For 9 films with (001) faces, the table gives the density of states near the Fermi level, surface energy and mean nearest-neighbour distance as calculated with PBEsol using GPAW.

| crystal | crystal structure | film | DOS within 0.2 eV of the Fermi level (states/eV per atom) | surface energy (J/m²) | mean nearest-neighbour distance (Å) |
|---|---|---|---|---|---|
| Ta4GaSe8(001) | F-43m | 15.5 Å | 0.373 | 0.42 | 2.49 |
| Li(001) | fcc | 15.1 Å | 0.515 | 0.52 | 3.05 |
| Al4Cu(001) | I4/m | 5.9 Å | 0.566 | 1.11 | 2.63 |
| ScGe(001) | Cmcm | 16.8 Å | 0.530 | 1.38 | 2.65 |
| VC(001) | rock salt | 8.2 Å | 0.599 | 1.49 | 1.99 |
| ZrTiSi4(001) | C2/m | 14.4 Å | 0.253 | 1.68 | 2.50 |
| Ti2Pd3(001) | Cmcm | 9.1 Å | 0.901 | 1.77 | 2.57 |
| WSiGe(001) | Cmcm | 4.6 Å | 0.878 | 2.12 | 2.56 |
| Fe(001) | bcc | 11.2 Å | 1.268 | 3.04 | 2.42 |

At 3.04 J/m², the surface energy of Fe(001) is the highest in the table. That of Ta4GaSe8(001), at 0.42 J/m², is the lowest. As a rule, the surface energy is higher where the density of states near the Fermi level is higher, with some exceptions. One exception is Al4Cu(001). It has a higher density of states near the Fermi level than ZrTiSi4(001), 0.566 states/eV per atom against 0.253 states/eV per atom, but a lower surface energy, 1.11 J/m² against 1.68 J/m².